Calculated formation energy, shear modulus and bulk modulus of crystals of space group C2/m

The following values of formation energy, shear modulus and bulk modulus were computed for 20 crystals of space group C2/m. All calculations were performed with PET-OMat-S in UPET.

```
crystal     formation energy (eV/atom)  shear modulus (GPa)  bulk modulus (GPa)
Zr5TiN6                          -1.78                128.9               237.4
Sc5Al2N7                         -1.68                144.2               207.3
YSc6GaN8                         -1.66                130.1               184.8
Al2NiS4                          -0.77                 34.6                78.6
Ta6C5                            -0.68                152.1               262.8
CaZrNi4Ge4                       -0.54                 44.2               121.3
Al5Fe2Ni3                        -0.53                 82.4               165.2
TaAsP                            -0.52                 76.9               129.4
Ta5CrC6                          -0.48                160.3               305.5
FeCo2S4                          -0.41                 56.8                82.2
Ge4Sn3Se7                        -0.30                 28.8                43.4
Ge4Sn3S7                         -0.29                 30.8                45.0
ZnCuS2                           -0.29                 20.7                62.5
NiWSi4                           -0.16                 59.8               161.8
MnFe2Ni3                         -0.04                 70.0               122.5
Al3In5P8                         -0.04                 20.2                64.8
ZnCu6                            -0.03                 43.0               133.4
Co3Ni2                            0.00                 95.7               173.8
SiGe                              0.02                 52.6                71.8
MnFe3                             0.07                 64.1                72.4
```

- The bulk modulus ranges from 43.4 GPa for Ge4Sn3Se7 to 305.5 GPa for Ta5CrC6.
- The bulk modulus and the shear modulus are seen to rise together in most cases, so that crystals with a higher bulk modulus tend to show a higher shear modulus.
- If ZnCu6 is compared with MnFe3, the tendency is seen to be reversed. The bulk modulus of ZnCu6 (133.4 GPa) is higher than that of MnFe3 (72.4 GPa), whereas its shear modulus (43.0 GPa) is lower than that of MnFe3 (64.1 GPa).
- If the crystals that contain tantalum are taken separately, 3 in number, their mean bulk modulus is found to be 232.6 GPa, compared with 119.3 GPa for the remainder.